The table lists the shear modulus and minimum optical phonon frequency of 18 crystals that contain magnesium. I calculated all values with LDA in SIESTA 5.4.2.

```
crystal      structure  shear modulus (GPa)  min. optical phonon at Γ (cm⁻¹)
Mg2ZnCdO4       P4/mmm                   92                            117.4
MgBe3O4             Pm                   90                            213.4
MgZnSn2O6           R3                   72                            140.3
MgAgP            P-62m                   30                             71.2
Mg3AsP            Pmm2                   29                            105.4
MgSiAs2          I-42d                   28                             70.5
Li2MgPb        Heusler                   23                            141.1
MgSn3O4           Pmm2                   22                             72.1
KMgHBr2           Pmmm                   20                             72.7
Mg2BrCl3          P3m1                   15                             31.0
Mg2Cd2TeSe3       P3m1                   14                             27.9
Mg3Te2Se          P3m1                   13                             33.5
MgCdHgTe3         P3m1                   13                             18.8
MgTe          wurtzite                   12                             38.5
MgI2         CdI2 type                   12                             70.6
MgScS2I          I-4m2                   11                             33.4
Mg2PI             P3m1                    9                             51.2
MgZnAsI           P3m1                    6                             26.4
```

At the top of the minimum optical phonon frequency range is MgBe3O4 with 213.4 cm⁻¹, and at the bottom is MgCdHgTe3 with 18.8 cm⁻¹. Crystals with a higher minimum optical phonon frequency mostly have a higher shear modulus as well. Against this trend, Mg2PI has a shear modulus of 9 GPa, which is lower than the 14 GPa of Mg2Cd2TeSe3, although its minimum optical phonon frequency of 51.2 cm⁻¹ is higher than the 27.9 cm⁻¹ of Mg2Cd2TeSe3. For the crystals that contain oxygen, 4 in all, the mean minimum optical phonon frequency comes to 135.8 cm⁻¹, against 56.6 cm⁻¹ for the remaining ones.